Computed minimum optical phonon frequency, maximum zone-centre phonon frequency without LO shift and formation energy for crystals of space group Cmmm

This table brings together 9 crystals of space group Cmmm and reports their minimum optical phonon frequency, maximum zone-centre phonon frequency without LO shift and formation energy, which we compute with PBEsol in SIESTA 5.4.2.

| crystal | min. optical phonon at Γ (cm⁻¹) | max. phonon at Γ, no LO shift (cm⁻¹) | formation energy (eV/atom) |
|---|---|---|---|
| GeSnSe4 | −83.33 | 205.99 | −0.0423 |
| LuWO4 | 56.31 | 797.13 | −2.7237 |
| Ni3PtGe4 | −60.92 | 214.78 | −0.0932 |
| BaCaAl8 | 55.30 | 386.43 | −0.2322 |
| GaIn3Te4 | 34.42 | 134.06 | −0.2872 |
| TaSbO5 | −217.37 | 1013.22 | −1.7487 |
| TaMo | 173.65 | 229.59 | −0.1013 |
| TiTa | 14.85 | 175.47 | 0.0498 |
| WSiO4 | 111.70 | 895.78 | −2.3468 |

The table shows a tendency for the maximum zone-centre phonon frequency without LO shift to decrease as the formation energy increases. Ni3PtGe4 and GaIn3Te4 run against this trend: Ni3PtGe4 has the higher formation energy (−0.0932 eV/atom against −0.2872 eV/atom), yet its maximum zone-centre phonon frequency without LO shift is higher, 214.78 cm⁻¹ against 134.06 cm⁻¹. TiTa has the highest formation energy in the table, 0.0498 eV/atom, and LuWO4 the lowest, −2.7237 eV/atom.

We report imaginary phonon frequencies with a minus sign. A negative entry thus signals that the structure, as given, is not stable.